### Calculated density, mean nearest-neighbour distance and elastic constant C13 for crystals of space group P3m1

Here are 10 crystals of space group P3m1 with their density, mean nearest-neighbour distance and elastic constant C13. The values come from SevenNet-0 calculations run in SevenNet.

| crystal | density (g/cm³) | mean nearest-neighbour distance (Å) | C13 (GPa) |
|---|---|---|---|
| Al2Cu2Au3Pd2 | 11.86 | 2.59 | 116 |
| In2Co2NiAu | 11.00 | 2.60 | 91 |
| InAgAuPd | 10.27 | 2.74 | 71 |
| CoCuSbP | 7.26 | 2.35 | 92 |
| Al3CuPt | 7.18 | 2.50 | 94 |
| Zn3SnO4 | 5.66 | 2.03 | 58 |
| LaScO3 | 5.40 | 2.19 | 52 |
| Al2In2Sb2PN | 4.68 | 2.33 | 36 |
| Si3Ge5Sn2 | 4.59 | 2.49 | 42 |
| SiGe | 3.82 | 2.41 | 46 |

The elastic constant C13 ranges from 36 GPa for Al2In2Sb2PN up to 116 GPa for Al2Cu2Au3Pd2. There is a general tendency for the elastic constant C13 to be higher where the density is higher, with some exceptions. A case that breaks the pattern is In2Co2NiAu. Its density is higher than that of Al3CuPt (11.00 g/cm³ vs. 7.18 g/cm³), and still its elastic constant C13 is lower, 91 GPa against 94 GPa for Al3CuPt. The mean elastic constant C13 is 101 GPa among the 3 crystals that contain copper and 57 GPa among the remaining ones. Keep in mind that calculations like these don't tell you whether all of these crystals can actually be made. Some of them exist only on paper.